For 8 crystals that contain iron I calculated the elastic constant C44 and bulk modulus with SevenNet-l3i5, using SevenNet. The results are in the table.

```
crystal    structure  C44 (GPa)  bulk modulus (GPa)
FeCo2Ni       P4/mmm        160               461.9
Fe2Co3Pt3       P4mm        101               221.3
VAlFe2       Heusler         64               215.3
MnFe2Ni9      P4/mmm        106               171.2
FePd6Pt       P4/mmm         83               140.9
FeCo12Ir         R-3         68               139.6
GaInFeO4         R3m         36               132.7
TiFe2BiO6         R3         17               130.7
```

In terms of elastic constant C44, FeCo2Ni was at the top with 160 GPa and TiFe2BiO6 at the bottom with 17 GPa. There was a general tendency for a higher elastic constant C44 to go with a higher bulk modulus.

This did not hold for FePd6Pt compared with VAlFe2. With a higher elastic constant C44 of 83 GPa against 64 GPa, FePd6Pt still had a lower bulk modulus, 140.9 GPa against 215.3 GPa. The 3 crystals that contain cobalt had a mean elastic constant C44 of 110 GPa, against 61 GPa for the rest.